Data set: formation energy and mean nearest-neighbour distance of crystals of space group Cm

The data set covers 9 crystals of space group Cm. Their formation energy and mean nearest-neighbour distance are computed values, from LDA calculations run in CP2K 2026.2. Unlike the other columns, the mean atomic mass comes straight from the composition and involves no calculation of the crystal.

```
crystal       mean atomic mass (u)  formation energy (eV/atom)  mean nearest-neighbour distance (Å)
ScAlGaN3                      30.6                     −1.4775                                 1.92
GaAlAs2                       61.6                     −0.4107                                 2.43
PbGeO3                        65.6                     −1.4767                                 1.89
BiSbS3                        85.4                     −0.3086                                 2.57
GaIn3Sb2As2                  100.9                     −0.1604                                 2.58
BiSb3Te3S3                   105.3                     −0.2131                                 2.85
GeSn2Te3Se                   110.3                     −0.1489                                 2.82
AlGa2InBi3As                 122.9                     −0.0389                                 2.60
BiSbBr                       136.9                     −0.3605                                 2.80
```

Crystals with a higher mean atomic mass generally also have a larger mean nearest-neighbour distance, although the pattern is not without exceptions. AlGa2InBi3As and BiSb3Te3S3 go against this tendency. The mean atomic mass of AlGa2InBi3As is higher (122.9 u compared with 105.3 u), but its mean nearest-neighbour distance, at 2.60 Å, is smaller than the 2.85 Å of BiSb3Te3S3. BiSb3Te3S3 has the largest mean nearest-neighbour distance of all entries, at 2.85 Å. At the other end is PbGeO3, with 1.89 Å.